Calculated change in volume per atom, substitution energy and distance to the site's neighbours for point defects in crystals that contain silicon

The table below lists change in volume per atom, substitution energy and distance to the site's neighbours for 19 point defects in crystals that contain silicon, all calculated with PET-OMAD-S in UPET 0.3.1.

```
crystal       crystal structure                                                               defect  change in volume (%)  substitution energy (eV)  mean distance to neighbours (Å)
PdPtSiGe                 P2_1/m                                           Ga-doped, cell of 32 atoms                  -0.2                     -0.43                           2.6579
TaWSi4                     Cmmm                                            V-doped, cell of 36 atoms                  -1.0                     -0.18                           2.5868
Hf3Si3P8                   Imm2                                           Zr-doped, cell of 28 atoms                   0.3                     -0.01                           2.6175
WSi2                     I4/mmm  Ta-doped, −3.6% biaxial strain in the (001) plane, cell of 27 atoms                   0.6                      0.01                           2.5894
Ti3TaSi4                   Pmmm                                           Zr-doped, cell of 32 atoms                   1.4                      0.13                           2.8314
Hf2SiAs3                  P-4m2                                           Ge-doped, cell of 24 atoms                  -0.1                      0.32                           2.6747
Si7Ge3Sn2                  P3m1                                           Sb-doped, cell of 36 atoms                   0.0                      0.33                           2.5736
SiGe                      I-4m2  As-doped, −0.8% biaxial strain in the (001) plane, cell of 30 atoms                   0.2                      0.39                           2.4496
HfSiO4                     Cmmm                                           Zr-doped, cell of 24 atoms                   0.4                      0.43                           2.0648
Si7Ge                        Pm                                            N-doped, cell of 32 atoms                  -4.6                      0.53                           1.9754
Ti5Si3C                P6_3/mcm                                           Zr-doped, cell of 36 atoms                   1.6                      0.56                           2.6593
SrSi2                 CdI2 type                                           Sb-doped, cell of 27 atoms                   2.6                      0.58                           2.6467
SiGe3                      P2/m                                           In-doped, cell of 32 atoms                   1.4                      0.74                           2.5529
Si                     I4_1/amd                                           Sb-doped, cell of 48 atoms                   1.7                      0.79                           2.7445
WMo3Si4Ge4                 P4mm                                           As-doped, cell of 24 atoms                   0.8                      0.80                           2.6772
Ni3Pd2Pt3Si4                 Pm                                           Ge-doped, cell of 24 atoms                   1.0                      0.83                           2.4582
NbReSi                    P-62m                                           As-doped, cell of 27 atoms                   1.4                      1.38                           2.5715
CoNi3Si8                   Pmmm                                           Sb-doped, cell of 24 atoms                   4.1                      1.98                           2.4457
Si3GeSnC3                  P3m1                                           Sb-doped, cell of 32 atoms                   2.9                      2.04                           2.2174
```

The highest substitution energy in the table belongs to Sb-doped Si3GeSnC3 at 2.04 eV, and the lowest to Ga-doped PdPtSiGe at -0.43 eV. Crystals with a higher substitution energy mostly have a larger change in volume per atom as well, though not in every case. Against the tendency, N-doped Si7Ge and Zr-doped Hf3Si3P8 stand the other way round in change in volume per atom: N-doped Si7Ge has the higher substitution energy (0.53 eV vs. -0.01 eV), but a change in volume per atom of -4.6 %, which is smaller than 0.3 %.

All defects here are neutral, with energies given for atoms exchanged with the pure elements.